This page collects the phonon-limited resistivity at 300 K and mean nearest-neighbour distance of 6 crystals that contain copper, as calculated with r2SCAN in the unnamed code. Unlike the other columns, the mean atomic mass comes straight from the formula rather than from the calculations.

| crystal | mean atomic mass (u) | resistivity from phonons at 300 K (μΩ cm) | mean nearest-neighbour distance (Å) |
|---|---|---|---|
| InCu5 (P-62m) | 72 | 4.51 | 2.5805 |
| Al4CuMo (I4/mmm) | 45 | 10.73 | 2.5810 |
| Al4CuW (I4/mmm) | 59 | 10.06 | 2.5863 |
| CuPd (R-3m) | 85 | 2.88 | 2.6266 |
| Ti3Cu2Mo (P-3m1) | 61 | 43.74 | 2.6645 |
| CuSn2 (fluorite) | 100 | 7.64 | 2.7832 |

The phonon-limited resistivity at 300 K and the mean atomic mass run roughly against each other in this table, in that a higher phonon-limited resistivity at 300 K usually comes with a lower mean atomic mass. Comparing Ti3Cu2Mo and Al4CuMo shows an exception. The phonon-limited resistivity at 300 K is higher for Ti3Cu2Mo (43.74 μΩ cm) than for Al4CuMo (10.73 μΩ cm). The mean atomic mass, however, is higher for Ti3Cu2Mo (61 u) than for Al4CuMo (45 u). The phonon-limited resistivity at 300 K ranges from 2.88 μΩ cm for CuPd up to 43.74 μΩ cm for Ti3Cu2Mo.